Worked example: elastic constant C13 and Young's modulus for crystals that contain zinc

The elastic constant C13 and Young's modulus of 10 crystals that contain zinc are given below. These values come from calculations with SevenNet-0 in SevenNet 0.13.0.

```
crystal             C13 (GPa)  Young's modulus (GPa)
ZnAlGaSe4 (I-4)          29.0                  51.49
ZnAgPO4 (I-4)            39.5                  48.15
ZnAg2GeS4 (I-42m)        46.2                  43.26
ZnInNiAs (P3m1)          64.0                  37.53
MgZnSiGeO6 (R3)          77.3                 188.51
Zn5HgO6 (P3m1)           92.9                  80.50
ZnCdSn2O4 (P4/mmm)       95.5                  68.71
Mg2Zn3O5 (I-4m2)        109.5                 109.89
ZnCd4O5 (R-3m)          109.9                 102.90
ZnFeCo2 (P4/mmm)        121.5                 151.87
```

Compare any two crystals in the table. In most cases, the one with the higher Young's modulus also has the higher elastic constant C13. ZnAlGaSe4 and ZnInNiAs run against this tendency. Although ZnAlGaSe4 has the higher Young's modulus (51.49 GPa, compared with 37.53 GPa for ZnInNiAs), its elastic constant C13 of 29.0 GPa is lower than the 64.0 GPa of ZnInNiAs.